Calculated mean nearest-neighbour distance and formation energy: crystals of four elements

Calculated mean nearest-neighbour distance and formation energy of 18 crystals of four elements are given below. Method: PET-OMat-S. Program: UPET 0.3.1. Mean atomic masses are taken from the formulas, not from the calculations.

| crystal | structure | mean nearest-neighbour distance (Å) | formation energy (eV/atom) | mean atomic mass (u) |
|---|---|---|---|---|
| ZnCu2GeSe4 | I-4 | 2.4316 | −0.363 | 73 |
| CaCoNiSi2 | I-4m2 | 2.4461 | −0.615 | 43 |
| AlWMo2N4 | Cm | 1.9199 | −0.442 | 57 |
| Hf3Al2W3C4 | P3m1 | 2.2889 | −0.489 | 99 |
| AlGaInAs3 | Cm | 2.5119 | −0.339 | 73 |
| Sc2Ge2Te4Se | Cm | 2.7759 | −0.737 | 92 |
| NiCuAgSn | Pm | 2.6828 | 0.034 | 87 |
| AlGa2TlP4 | Pm | 2.4076 | −0.284 | 62 |
| CrFeIr4Ge2 | R-3m | 2.5482 | −0.018 | 128 |
| Ta3VMoC5 | R3m | 2.1857 | −0.441 | 75 |
| FeNiPdRh | Pmmm | 2.6162 | −0.034 | 81 |
| Al3GaIn2Sb6 | P3m1 | 2.7280 | −0.114 | 93 |
| KLuHf2Se6 | Amm2 | 2.7017 | −1.220 | 104 |
| Ga2In3Sb4As | R3m | 2.7040 | −0.132 | 105 |
| LaCoNiGe2 | P4/mmm | 2.5477 | −0.636 | 80 |
| Fe2Ni8PdPt | Pm | 2.4696 | −0.060 | 74 |
| Cu2ZnSnS4 | Aem2 | 2.3167 | −0.398 | 55 |
| MgHg3Te3Se | P4/mmm | 2.9980 | −0.205 | 136 |

The table shows a tendency toward a higher mean atomic mass in crystals with a larger mean nearest-neighbour distance. One exception: AlGaInAs3, with mean nearest-neighbour distance 2.5119 Å, has a mean atomic mass of 73 u, while Hf3Al2W3C4, with mean nearest-neighbour distance 2.2889 Å, has 99 u. So AlGaInAs3 has the larger mean nearest-neighbour distance but its mean atomic mass is lower. The largest mean nearest-neighbour distance belongs to MgHg3Te3Se, at 2.9980 Å. The smallest belongs to AlWMo2N4, at 1.9199 Å. Hf3Al2W3C4 and Cu2ZnSnS4 have nearly the same mean nearest-neighbour distance (2.2889 Å and 2.3167 Å) but clearly different mean atomic masses (99 u and 55 u).